### Calculated heat capacity at 300 K and lattice thermal conductivity at 300 K of crystals of two elements

For 8 crystals of two elements, the heat capacity at 300 K and lattice thermal conductivity at 300 K given below were calculated with PBEsol, using VASP.

```
crystal,structure,isobaric heat capacity at 300 K (J/(K·mol of atoms)),lattice thermal conductivity at 300 K (W/(m K))
Rb2Se,antifluorite,25.5,2.0
SrCl2,fluorite,24.9,2.8
KF,rock salt,24.8,5.6
CaSe,P6_3/mmc,24.0,11.5
InP,wurtzite,22.7,57.6
Si7Ge,P-4m2,20.4,53.0
AlN,zinc blende,15.3,285.2
BN,wurtzite,8.2,714.3
```

Where the lattice thermal conductivity at 300 K is higher, the heat capacity at 300 K is mostly lower. Contrary to this tendency, the heat capacity at 300 K of InP (22.7 J/(K·mol of atoms)) is higher than that of Si7Ge (20.4 J/(K·mol of atoms)), even though the lattice thermal conductivity at 300 K of InP (57.6 W/(m K)) is higher than that of Si7Ge (53.0 W/(m K)). Of the crystals listed, Rb2Se has the highest heat capacity at 300 K (25.5 J/(K·mol of atoms)) and BN the lowest (8.2 J/(K·mol of atoms)).